A table of defect formation energy and outward shift of the neighbours for potassium vacancies

Below are 11 potassium vacancies. For each one the table gives the defect formation energy and outward shift of the neighbours, as calculated with PET-OMat-S in UPET 0.3.1.

| crystal | crystal structure | defect | defect formation energy (eV) | mean outward shift of neighbours (Å) |
|---|---|---|---|---|
| K2BaSi4 | Ima2 | K vacancy (10-fold site), cell of 27 atoms | 0.537 | -0.08 |
| K3Sb | Fm-3m | K vacancy (next to 4 K and 4 Sb), cell of 31 atoms | -0.040 | -0.53 |
| K2NaCl3 | P-3m1 | K vacancy, cell of 23 atoms | 4.427 | 0.09 |
| KNi2Se2 | I4/mmm | K vacancy, cell of 24 atoms | 1.334 | -0.02 |
| K2GeAs2 | Ibam | K vacancy, cell of 29 atoms | 1.459 | 0.02 |
| CsKTl2O2 | P-1 | K vacancy, cell of 35 atoms | 1.493 | 0.27 |
| K2PdCl4 | P4/mmm | K vacancy, +0.75% biaxial strain in the (001) plane, cell of 27 atoms | 4.087 | 0.10 |
| KCl | rock salt | K vacancy, cell of 31 atoms | 3.306 | 0.09 |
| KSnP | P6_3mc | K vacancy, cell of 23 atoms | 1.240 | 0.03 |
| K6Si2O7 | P2_1/c | K vacancy (site 1 of 3), cell of 29 atoms | 2.688 | 0.15 |
| KBi2 | cubic Laves | K vacancy, cell of 23 atoms | 0.321 | 0.01 |

Of all entries, the K vacancy in CsKTl2O2 has the largest outward shift of the neighbours at 0.27 Å, and the K vacancy in K3Sb has the smallest outward shift of the neighbours at -0.53 Å. There is a general tendency for the outward shift of the neighbours to be larger in crystals whose defect formation energy is higher. Exceptions exist. For the K vacancy in K2NaCl3, the defect formation energy is 4.427 eV and the outward shift of the neighbours 0.09 Å, for the K vacancy in CsKTl2O2 they are 1.493 eV and 0.27 Å, so the defect formation energy of the K vacancy in K2NaCl3 is higher while its outward shift of the neighbours is smaller.